**Minimum direct gap and effective hole mass for a set of crystals that contain nitrogen**

The table lists minimum direct gap and effective hole mass for 11 crystals that contain nitrogen. All values were calculated with PBE in FLEUR.

| crystal | structure | minimum direct gap (eV) | hole mass (mₑ) |
|---|---|---|---|
| Al5GaN6 | P31m | 3.6 | 0.69 |
| ScAlN2 | P-6m2 | 1.7 | 0.38 |
| YAlN2 | P-6m2 | 0.3 | 0.17 |
| Y4GaN5 | R-3m | 1.2 | 0.51 |
| YGaN2 | R-3m | 1.7 | 0.66 |
| Y2InN3 | I4/mmm | 0.8 | 0.37 |
| YSc6InN8 | Cmmm | 0.5 | 0.40 |
| YScInN3 | I4mm | 0.7 | 0.38 |
| ScAl2GaN4 | P3m1 | 3.0 | 0.72 |
| ScAlGa2N4 | P3m1 | 2.4 | 0.57 |
| YGa2N3 | P-3m1 | 1.4 | 0.70 |

The minimum direct gap and the effective hole mass tend to rise together. ScAlGa2N4 and YGa2N3 go against the tendency. The minimum direct gap is larger for ScAlGa2N4, at 2.4 eV against 1.4 eV. Its effective hole mass is still smaller, at 0.57 mₑ against 0.70 mₑ. Of all entries, Al5GaN6 has the largest minimum direct gap (3.6 eV). YAlN2 has the smallest (0.3 eV).

Calculations of this kind do not show whether all of these crystals can be made. Some exist only on paper.